For 13 crystals of space group Pmc2_1, the table reports the minimum optical phonon frequency, bulk modulus and longitudinal speed of sound, computed at the PET-OMat-S level in UPET 0.3.1.

```
crystal   min. optical phonon at Γ (cm⁻¹)  bulk modulus (GPa)  longitudinal speed of sound (km/s)
NiRuSi2                               137              191.03                                6.87
CoNiSiGe                              128              161.02                                5.96
Ni2SiGe                               121              147.77                                5.63
NiIrSi2                               109              185.55                                5.56
VPdSi2                                108              148.54                                6.16
TiWSi2                                101              187.66                                6.12
ZrTaSi2                                88              166.85                                6.01
CoPtSi2                                81              182.51                                5.53
PdIrSi2                                81              177.17                                5.33
VPt2Si3                                55              168.58                                5.24
PdPtGe2                                53              131.88                                4.19
PtIrSi2                                51              195.94                                5.00
AlGaSbN                                40               76.58                                4.65
```

Within the table, the minimum optical phonon frequency is highest for NiRuSi2, at 137 cm⁻¹, and lowest for AlGaSbN, at 40 cm⁻¹. Crystals with a higher minimum optical phonon frequency tend to have a higher longitudinal speed of sound as well, although the relation is not strict. The tendency does not hold for CoNiSiGe and VPdSi2. Although the minimum optical phonon frequency of CoNiSiGe is higher (128 cm⁻¹ compared with 108 cm⁻¹), its longitudinal speed of sound, 5.96 km/s, is lower than that of VPdSi2, 6.16 km/s. Along the series NiIrSi2 109 cm⁻¹, PdIrSi2 81 cm⁻¹, PtIrSi2 51 cm⁻¹, in which one element is replaced by the next one down its group, the minimum optical phonon frequency decreases at each step. For the 4 crystals that contain nickel, the minimum optical phonon frequency averages 124 cm⁻¹. The other crystals average 73 cm⁻¹.